Below you will find 10 crystals that contain mercury, together with their minimum direct gaps. These numbers were calculated using GPAW and HSE06@PBE. Before these calculations, the crystal structures were relaxed with a different method, r2SCAN. The mean atomic mass in the table is not a result of the calculations. It follows directly from the chemical formula.

```
crystal,structure,minimum direct gap (eV),mean atomic mass (u)
ZnCd2HgSe4,Pm,1.04,101
Zn5HgSe2S4,Cm,1.83,68
MgZnHgTe3,Cm,1.57,112
ZnCd4HgTe6,Pm,1.14,123
Mg2HgSe2S,Cmc2_1,2.48,73
Zn2Hg2SeS3,P3m1,1.17,88
ZnCdHgTe3,Cm,1.00,127
Na2HgO2,I4/mmm,3.18,56
MgCdHgSe3,P3m1,1.05,96
Be7HgTe8,Pm,2.01,80
```

The minimum direct gap ranges from 1.00 eV for ZnCdHgTe3 up to 3.18 eV for Na2HgO2. There is a tendency here: the larger the minimum direct gap, the lower the mean atomic mass. It does not hold for every pair. Not every pair follows this. The mean atomic mass of MgZnHgTe3 (112 u) is higher than that of MgCdHgSe3 (96 u), even though MgZnHgTe3 has a larger minimum direct gap, 1.57 eV against 1.05 eV. ZnCd4HgTe6 and ZnCd2HgSe4 form another exception: ZnCd4HgTe6 has the larger minimum direct gap (1.14 eV against 1.04 eV), yet its mean atomic mass of 123 u is higher than that of ZnCd2HgSe4, which is 101 u. The mean minimum direct gap is 1.06 eV for the 4 crystals that contain cadmium, and 2.04 eV for those that do not.